### A comparison of density of states near the Fermi level and work function in films with (110) faces

Listed below are the density of states near the Fermi level and work function of 11 films with (110) faces, as obtained from calculations at the AM05 level with SIESTA. Prior to these calculations, all structures were relaxed with PBE.

```
crystal        crystal structure    film  DOS within 0.2 eV of the Fermi level (states/eV per atom)  work function (eV)
TaMo2(110)                  Fmmm   6.6 Å                                                      1.102                3.44
NiSiGe(110)         half-Heusler   7.9 Å                                                      0.294                4.57
CuSn4(110)                  Ccce  11.4 Å                                                      0.460                4.01
SrAg2(110)                  Imma  10.3 Å                                                      0.450                2.65
Fe2CoNi(110)              P4/mmm   4.1 Å                                                      0.836                4.48
Fe2NiRu(110)              P4/mmm   4.2 Å                                                      1.673                4.54
Ta2Nb4C3(110)               C2/m   9.2 Å                                                      0.572                2.81
FePd(110)                 P4/mmm   5.7 Å                                                      1.020                4.39
MnGa(110)                 P4/mmm   5.8 Å                                                      0.889                4.35
LuAu(110)              CsCl type  15.0 Å                                                      0.615                3.10
TiSiGe(110)                 F222   6.4 Å                                                      0.505                4.52
```

The work function ranges from 2.65 eV for SrAg2(110) to 4.57 eV for NiSiGe(110). Within this set, the density of states near the Fermi level offers no reliable guide to the work function. The 3 crystals that contain nickel have a mean work function of 4.53 eV, compared with 3.66 eV for the remaining ones.